Worked example: minimum optical phonon frequency, mean nearest-neighbour distance, maximum zone-centre phonon frequency without LO shift and formation energy of crystals of space group I-42m

In this exercise we work with 11 crystals of space group I-42m, whose minimum optical phonon frequency, mean nearest-neighbour distance, maximum zone-centre phonon frequency without LO shift and formation energy were computed at the PET-OMat-S level in UPET.

| crystal | min. optical phonon at Γ (cm⁻¹) | mean nearest-neighbour distance (Å) | max. phonon at Γ, no LO shift (cm⁻¹) | formation energy (eV/atom) |
|---|---|---|---|---|
| HfTi3S8 | −97.26 | 2.3780 | 401.02 | −1.0607 |
| ZnAu2SnS4 | −30.58 | 2.4345 | 288.31 | −0.2413 |
| Rb3SbSe4 | 16.95 | 2.8615 | 238.87 | −0.7697 |
| Re3P | 17.37 | 2.4217 | 463.83 | −0.0118 |
| Zn2AlAgTe4 | 38.49 | 2.6800 | 300.16 | −0.4196 |
| MgCd2HgS4 | 42.89 | 2.5109 | 327.62 | −0.7066 |
| Mn2GaAgSe4 | 43.20 | 2.5058 | 226.61 | −0.4412 |
| CoCu2PbSe4 | 47.78 | 2.4187 | 245.67 | −0.1969 |
| HfCoCu2Se4 | 50.10 | 2.4367 | 224.23 | −0.4351 |
| Ga2FeSe4 | 75.58 | 2.4428 | 247.29 | −0.4427 |
| Li3PS4 | 103.44 | 2.2107 | 517.82 | −0.9469 |

Reading down the column, Re3P has the highest formation energy, −0.0118 eV/atom, and HfTi3S8 the lowest, −1.0607 eV/atom. No clear connection between formation energy and maximum zone-centre phonon frequency without LO shift can be read from these values. Splitting the table helps. For the 4 crystals that contain sulfur, the mean formation energy is −0.7389 eV/atom, and for the remaining ones it is −0.3881 eV/atom.

As usual, imaginary phonon frequencies appear in the table with a negative sign. Where one occurs, the structure is not stable in this form.